### Computed lattice parameter c, shear modulus and bulk modulus for a set of crystals with the wurtzite structure

Calculated values of lattice parameter c, shear modulus and bulk modulus are given for 8 crystals with the wurtzite structure. All calculations were carried out in Quantum ESPRESSO at the PBE level.

| crystal | c (Å) | shear modulus (GPa) | bulk modulus (GPa) |
|---|---|---|---|
| BeO | 4.407 | 153.6 | 210.73 |
| AlN | 5.024 | 121.8 | 193.33 |
| SiGe | 6.512 | 55.8 | 74.09 |
| GaAs | 6.684 | 39.8 | 60.66 |
| GeSn | 7.192 | 28.3 | 45.85 |
| CdS | 6.830 | 17.1 | 53.11 |
| HgSe | 7.246 | 13.3 | 42.40 |
| PtSi | 6.883 | 9.8 | 100.96 |

When the crystals are compared in pairs, the one with the higher bulk modulus usually has the smaller lattice parameter c. A counterexample is PtSi, whose bulk modulus (100.96 GPa) is higher than that of GaAs (60.66 GPa) but whose lattice parameter c (6.883 Å) is larger than the value for GaAs (6.684 Å).